The table lists 7 point defects in crystals that contain silicon. For each, it gives the change in volume per atom, distance to the site's neighbours and substitution energy. The values were calculated with PET-OMAD-S in UPET.

```
crystal    crystal structure                                                             defect  change in volume (%)  mean distance to neighbours (Å)  substitution energy (eV)
BaCuSi2P3             P2_1/m                                         Pb-doped, cell of 28 atoms                 3.466                             2.65                     1.718
Si5Ge                  P-3m1                                         Bi-doped, cell of 36 atoms                 1.957                             2.64                     1.569
Si3Ge                   Pmm2  In-doped, +1% biaxial strain in the (100) plane, cell of 32 atoms                 1.001                             2.53                     0.915
Si                      Ia-3                                         Zn-doped, cell of 64 atoms                -0.267                             2.43                     0.734
SiGe7                    R3m                                          P-doped, cell of 32 atoms                -0.320                             2.43                     0.378
Si2GeC                P6_3mc                                          P-doped, cell of 32 atoms                 4.410                             2.31                    -0.638
Si3Sn                 P2_1/m                                         Ga-doped, cell of 32 atoms                -1.712                             2.51                    -0.538
```

The largest distance to the site's neighbours belonged to Pb-doped BaCuSi2P3. It came to 2.65 Å. The smallest belonged to P-doped Si2GeC, at 2.31 Å. A higher substitution energy generally went with a larger distance to the site's neighbours. This was a tendency, not a strict rule. Zn-doped Si went against this. Its substitution energy was higher than that of Ga-doped Si3Sn (0.734 eV against -0.538 eV). Yet its distance to the site's neighbours was smaller: 2.43 Å against 2.51 Å.